Crystals of four elements: effective electron masses

The effective electron masses given here for 8 crystals of four elements were obtained by calculation, using vdW-DF-C09 as implemented in SIESTA. Before these calculations, all structures were relaxed with a different method, PBEsol. The column with the mean atomic mass is derived from the formula of each crystal rather than calculated.

```
crystal     structure  electron mass (mₑ)  mean atomic mass (u)
MgZnSn2O6          R3                0.23                    42
Mg2SiSnN4         I-4                0.26                    31
Mg2GeSe2O2         Cm                0.27                    44
TaNbSb2O10         Pm                0.44                    48
CsNaTa2O6        Amm2                0.46                    61
AlGaCu2O4       P-31m                0.55                    36
Sr2SeSO2           Cc                0.71                    53
Li3TlH8N4         I-4                1.26                    18
```

Of all crystals in the table, Li3TlH8N4 has the largest effective electron mass (1.26 mₑ) and MgZnSn2O6 the smallest (0.23 mₑ). The mean atomic mass does not follow the effective electron mass in any clear way here. For the 3 crystals in the table that contain magnesium, the effective electron mass averages 0.25 mₑ, while the remaining crystals average 0.68 mₑ.